## Volume per atom, density and lattice parameter c of crystals of space group I-4 that contain tellurium

The table below lists the volume per atom, density and lattice parameter c of 7 crystals of space group I-4 that contain tellurium. I calculate all values with MACE-MPA-0+D3(BJ) in MACE.

| crystal | volume per atom (Å³) | density (g/cm³) | c (Å) |
|---|---|---|---|
| ZnCu2GeTe4 | 26.996 | 5.963 | 11.9119 |
| CdCu2GeTe4 | 28.473 | 5.996 | 12.1166 |
| MgCu2SnTe4 | 29.389 | 5.513 | 12.3608 |
| CaCu2GeTe4 | 30.048 | 5.182 | 12.3591 |
| Ga2HgTe4 | 31.698 | 6.364 | 11.8145 |
| Al2HgTe4 | 32.168 | 5.641 | 11.7785 |
| In2HgTe4 | 34.813 | 6.410 | 12.4308 |

The lattice parameter c is largest for In2HgTe4, at 12.4308 Å, and smallest for Al2HgTe4, at 11.7785 Å. Between the volume per atom and the lattice parameter c, this table shows no clear relation. With one element going down a group (Al2HgTe4 11.7785 Å, Ga2HgTe4 11.8145 Å, In2HgTe4 12.4308 Å), the lattice parameter c rises step by step.

These calculations do not show whether all of these crystals can be made, and some of them exist only on paper.